Band gap, density and mean nearest-neighbour distance for a set of crystals of space group R3m

The following values of band gap, density and mean nearest-neighbour distance were calculated for 9 crystals of space group R3m with TPSS, using VASP. No calculation is involved in the mean atomic mass, which is determined by the formula.

| crystal | mean atomic mass (u) | band gap (eV) | density (g/cm³) | mean nearest-neighbour distance (Å) |
|---|---|---|---|---|
| InBSb2 | 92 | 0.0 | 5.8 | 2.449 |
| ZrTa4W3C8 | 91 | 0.0 | 13.7 | 2.213 |
| ZnCd4Se5 | 91 | 0.7 | 5.3 | 2.615 |
| GaInAs2 | 84 | 0.0 | 5.3 | 2.523 |
| GaBSb2 | 81 | 0.0 | 5.7 | 2.397 |
| IrHS2 | 64 | 1.6 | 6.2 | 1.858 |
| AlBAs2 | 47 | 0.6 | 4.2 | 2.196 |
| AlBP2 | 25 | 0.7 | 2.6 | 2.089 |
| AlBN2 | 16 | 3.2 | 3.3 | 1.649 |

ZnCd4Se5 shows the largest mean nearest-neighbour distance, 2.615 Å, while AlBN2 shows the smallest mean nearest-neighbour distance, 1.649 Å. Crystals with a larger mean nearest-neighbour distance tend to have a higher mean atomic mass. ZnCd4Se5 and InBSb2 run against this tendency: ZnCd4Se5 has the larger mean nearest-neighbour distance (2.615 Å against 2.449 Å), yet its mean atomic mass is lower (91 u against 92 u). Down one group of the periodic table, the series AlBN2 1.649 Å, AlBP2 2.089 Å, AlBAs2 2.196 Å shows a mean nearest-neighbour distance that rises step by step.